The table lists elastic constant C12, elastic constant C44 and density for 9 crystals of two elements. All values were obtained from PET-MAD-S 1.6 calculations in UPET 0.3.1.

| crystal | C12 (GPa) | C44 (GPa) | density (g/cm³) |
|---|---|---|---|
| KI (CsCl type) | 3.3 | 4.5 | 3.509 |
| Zr2Ta (P3m1) | 90.1 | 12.0 | 9.548 |
| PtPb2 (fluorite) | 48.9 | 19.5 | 13.058 |
| PdPt4 (R-3m) | 183.8 | 21.5 | 19.236 |
| InAs (wurtzite) | 41.7 | 22.6 | 5.544 |
| MgS (rock salt) | 46.2 | 56.8 | 2.652 |
| AlPt7 (Fm-3m) | 192.3 | 79.6 | 19.165 |
| TaC (rock salt) | 73.6 | 87.4 | 14.432 |
| LuN (rock salt) | 60.6 | 146.5 | 11.989 |

The highest density in the table belongs to PdPt4 (19.236 g/cm³), the lowest to MgS (2.652 g/cm³). Where the density is higher, the elastic constant C12 is usually higher too. Compared with Zr2Ta, PtPb2 has a higher density (13.058 g/cm³ versus 9.548 g/cm³) and yet a lower elastic constant C12 (48.9 GPa versus 90.1 GPa).